# Table of longitudinal speed of sound and entropy at 298 K for a set of crystals that contain aluminium

This table brings together the longitudinal speed of sound and entropy at 298 K of 18 crystals that contain aluminium. The numbers come from calculations with PBEsol in Quantum ESPRESSO 7.5.

```
crystal             longitudinal speed of sound (km/s)  entropy at 298 K (J/(K·mol of atoms))
Al3NiRu2 (P-3m1)                                   7.0                                   23.7
Al4C3 (R-3m)                                      10.4                                   12.7
Al5Mo (P6_322)                                     7.9                                   23.0
Al2Os (I4/mmm)                                     6.4                                   23.1
Al3Rh (P-6m2)                                      5.5                                   27.0
NbAlO4 (C2/c)                                      8.2                                   14.0
VAlO4 (Cmcm)                                       7.5                                   14.2
AlN (R3m)                                         10.6                                   10.1
Al2BP3 (Imm2)                                      8.6                                   17.9
Al2NiCu (Heusler)                                  6.4                                   28.0
AlAg (NiAs type)                                   4.6                                   35.6
ZrAl3 (Cu3Au type)                                 6.9                                   25.0
Sc3AlO (Pm-3m)                                     7.5                                   23.7
ScAl3N4 (Cm)                                       9.3                                   12.3
Zr2AlB6 (R-3m)                                     9.6                                   12.5
AlCl3 (R-3c)                                       5.6                                   27.9
AlB3P4 (P-43m)                                     9.9                                   13.5
HfAlB4 (Pmmm)                                      7.5                                   13.8
```

The highest longitudinal speed of sound belongs to AlN and the lowest longitudinal speed of sound to AlAg, with 10.6 km/s and 4.6 km/s respectively. As a rule, though not without exceptions, a crystal with a higher longitudinal speed of sound in this table has a lower entropy at 298 K. Not every crystal fits, though. Al2BP3 has a longitudinal speed of sound of 8.6 km/s against 7.5 km/s for HfAlB4, but its entropy at 298 K, at 17.9 J/(K·mol of atoms), is higher than the 13.8 J/(K·mol of atoms) of HfAlB4. Al4C3 and ScAl3N4 break the pattern as well: Al4C3 has the higher longitudinal speed of sound (10.4 km/s against 9.3 km/s), yet its entropy at 298 K is higher than that of ScAl3N4 (12.7 J/(K·mol of atoms) against 12.3 J/(K·mol of atoms)).